For 8 films with (11-20) faces, the ionisation energy, electron affinity and band gap were computed at the PBE level with CP2K. The results are collected in the table. The geometries used here had been relaxed with PBEsol.

```
crystal          crystal structure                    film  ionisation energy (eV)  electron affinity (eV)  band gap (eV)
In3Sb2As(11-20)               P3m1                   6.8 Å                    4.69                    4.43            0.3
B2PN(11-20)                   P3m1                   5.8 Å                    5.30                    4.42            0.9
Al2AsP(11-20)                 P3m1                   9.8 Å                    5.71                    4.02            1.7
GeSnTe2(11-20)                 R3m                  10.7 Å                    4.27                    3.89            0.4
MgZnO2(11-20)                    –  8 Å, Mg at the surface                    4.71                    3.84            0.9
LiAlS2(11-20)                 P3m1                   9.4 Å                    6.11                    3.82            2.3
Ga5As3P2(11-20)                R3m                   3.9 Å                    5.24                    3.56            1.7
NaInS2(11-20)                 R-3m                   3.8 Å                    5.92                    3.29            2.6
```

Among the crystals listed, LiAlS2(11-20) has the highest ionisation energy, at 6.11 eV, and GeSnTe2(11-20) the lowest, at 4.27 eV. Where the band gap is larger, the ionisation energy is, as a rule, higher too. This tendency is not followed by GeSnTe2(11-20) and In3Sb2As(11-20). Although GeSnTe2(11-20) has the larger band gap (0.4 eV against 0.3 eV), its ionisation energy is lower (4.27 eV against 4.69 eV).